For 14 crystals of two elements, the mean nearest-neighbour distance and birefringence listed here come from calculations with r2SCAN, carried out in the unnamed code. One column stands apart: the mean atomic mass is read off the formula, not obtained from the calculations.

```json
[
  {"crystal": "GeO2", "structure": "rutile", "mean nearest-neighbour distance (Å)": 1.88, "birefringence, extraordinary less ordinary index": 0.081, "mean atomic mass (u)": 35},
  {"crystal": "SnO2", "structure": "P3_221", "mean nearest-neighbour distance (Å)": 1.95, "birefringence, extraordinary less ordinary index": 0.038, "mean atomic mass (u)": 50},
  {"crystal": "GaN", "structure": "wurtzite", "mean nearest-neighbour distance (Å)": 1.95, "birefringence, extraordinary less ordinary index": 0.035, "mean atomic mass (u)": 42},
  {"crystal": "SiS2", "structure": "I-42d", "mean nearest-neighbour distance (Å)": 2.14, "birefringence, extraordinary less ordinary index": 0.025, "mean atomic mass (u)": 31},
  {"crystal": "ZnS", "structure": "wurtzite", "mean nearest-neighbour distance (Å)": 2.33, "birefringence, extraordinary less ordinary index": 0.024, "mean atomic mass (u)": 49},
  {"crystal": "ZnS", "structure": "P6_3mc", "mean nearest-neighbour distance (Å)": 2.33, "birefringence, extraordinary less ordinary index": 0.012, "mean atomic mass (u)": 49},
  {"crystal": "SiO2", "structure": "P3_221", "mean nearest-neighbour distance (Å)": 1.61, "birefringence, extraordinary less ordinary index": 0.009, "mean atomic mass (u)": 20},
  {"crystal": "MgO", "structure": "rock salt", "mean nearest-neighbour distance (Å)": 2.10, "birefringence, extraordinary less ordinary index": 0.000, "mean atomic mass (u)": 20},
  {"crystal": "AlN", "structure": "rock salt", "mean nearest-neighbour distance (Å)": 2.02, "birefringence, extraordinary less ordinary index": 0.000, "mean atomic mass (u)": 20},
  {"crystal": "MgTe", "structure": "zinc blende", "mean nearest-neighbour distance (Å)": 2.80, "birefringence, extraordinary less ordinary index": 0.000, "mean atomic mass (u)": 76},
  {"crystal": "AlP", "structure": "zinc blende", "mean nearest-neighbour distance (Å)": 2.37, "birefringence, extraordinary less ordinary index": 0.000, "mean atomic mass (u)": 29},
  {"crystal": "CdS", "structure": "zinc blende", "mean nearest-neighbour distance (Å)": 2.55, "birefringence, extraordinary less ordinary index": 0.000, "mean atomic mass (u)": 72},
  {"crystal": "La2O3", "structure": "P-3m1", "mean nearest-neighbour distance (Å)": 2.44, "birefringence, extraordinary less ordinary index": -0.028, "mean atomic mass (u)": 65},
  {"crystal": "La2S3", "structure": "P-3m1", "mean nearest-neighbour distance (Å)": 2.88, "birefringence, extraordinary less ordinary index": -0.038, "mean atomic mass (u)": 75}
]
```

Broadly speaking, a larger mean nearest-neighbour distance goes hand in hand with a lower birefringence in this table. Not every crystal follows suit. Although ZnS (wurtzite) exceeds AlN in mean nearest-neighbour distance, with 2.33 Å against 2.02 Å, its birefringence of 0.024 is higher than that of AlN, which is 0.000. Of all the crystals listed, GeO2 has the highest birefringence, namely 0.081, and La2S3 the lowest, namely -0.038.